Results for crystals with the cubic perovskite structure that contain silicon: volumes per atom

The table below lists the volumes per atom of 8 crystals with the cubic perovskite structure that contain silicon, calculated with PBE in the unnamed code. The mean atomic mass follows from the formula of each crystal, so it is not a calculated result. PBE usually gives volumes slightly larger than measured, and so densities slightly too low.

<table>
<tr><th>crystal</th><th>volume per atom (Å³)</th><th>mean atomic mass (u)</th></tr>
<tr><td>PtSiPb3</td><td>31.3</td><td>169</td></tr>
<tr><td>AuSiSb3</td><td>27.6</td><td>118</td></tr>
<tr><td>CoIrSi3</td><td>19.7</td><td>67</td></tr>
<tr><td>HfCuSi3</td><td>17.9</td><td>65</td></tr>
<tr><td>CsRuSi3</td><td>22.3</td><td>64</td></tr>
<tr><td>MgSiSe3</td><td>23.0</td><td>58</td></tr>
<tr><td>WSiB3</td><td>11.2</td><td>49</td></tr>
<tr><td>VCuSi3</td><td>17.7</td><td>40</td></tr>
</table>

If you compare the mean atomic mass and the volume per atom column, you will see that a higher mean atomic mass mostly goes with a larger volume per atom. Not every pair fits. Take CoIrSi3 (mean atomic mass 67 u, volume per atom 19.7 Å³) and MgSiSe3 (mean atomic mass 58 u, volume per atom 23.0 Å³): CoIrSi3 has the higher mean atomic mass, yet its volume per atom is smaller. With 31.3 Å³, the volume per atom of PtSiPb3 is the largest in this table. The volume per atom of WSiB3, 11.2 Å³, is the smallest.